# Table of net spin moments per atom for crystals of three elements

The table lists net spin moments per atom for 9 crystals of three elements, calculated with PBEsol in SIESTA. The column of mean atomic mass needs no calculation, since the formula fixes it.

| crystal | structure | mean atomic mass (u) | net moment per atom (μB) |
|---|---|---|---|
| FeCoB2 | P2_1/m | 34 | 0.000 |
| FeAgO2 | C2/m | 49 | 0.000 |
| NaCrO2 | C2/m | 27 | 0.000 |
| Cu2SiO4 | I-42m | 31 | 0.000 |
| Ti2Al5Co | P4/mmm | 36 | 0.105 |
| K2RhF6 | P-3m1 | 33 | 0.111 |
| LaCoP3 | C2/m | 58 | 0.118 |
| Co2NiPt | Amm2 | 93 | 1.165 |
| Cr2SbTe | P-6m2 | 88 | 1.550 |

Crystals whose net spin moment per atom is larger tend to have a higher mean atomic mass as well. This does not hold for K2RhF6 and FeAgO2. Although K2RhF6 has the larger net spin moment per atom (0.111 μB against 0.000 μB), its mean atomic mass of 33 u is lower than the 49 u of FeAgO2. For the 3 entries that contain oxygen, the mean net spin moment per atom comes to 0.000 μB, compared with 0.508 μB for the rest.